Calculation of lattice parameter c, elastic constant C33 and elastic constant C12 for crystals of space group P4/nmm that contain phosphorus

The table lists the lattice parameter c, elastic constant C33 and elastic constant C12 of 6 crystals of space group P4/nmm that contain phosphorus, as calculated at the PBE level with VASP.

| crystal | c (Å) | C33 (GPa) | C12 (GPa) |
|---|---|---|---|
| BeInP | 8.417 | 72.2 | 7.3 |
| LiBeP | 5.994 | 114.3 | 7.8 |
| BaZnPF | 9.519 | 80.2 | 26.5 |
| LaZnPO | 8.954 | 98.9 | 37.6 |
| ZrCoP2 | 8.912 | 265.1 | 99.6 |
| ZrIrP2 | 8.857 | 253.9 | 194.6 |

A tendency is observed for the elastic constant C33 to be higher where the elastic constant C12 is higher. Not every pair fits. For BaZnPF the elastic constant C12 is 26.5 GPa and the elastic constant C33 is 80.2 GPa. For LiBeP they are 7.8 GPa and 114.3 GPa. The elastic constant C33 of BaZnPF is lower, although its elastic constant C12 is higher. Among the crystals listed, the elastic constant C12 is highest for ZrIrP2, at 194.6 GPa, and lowest for BeInP, at 7.3 GPa.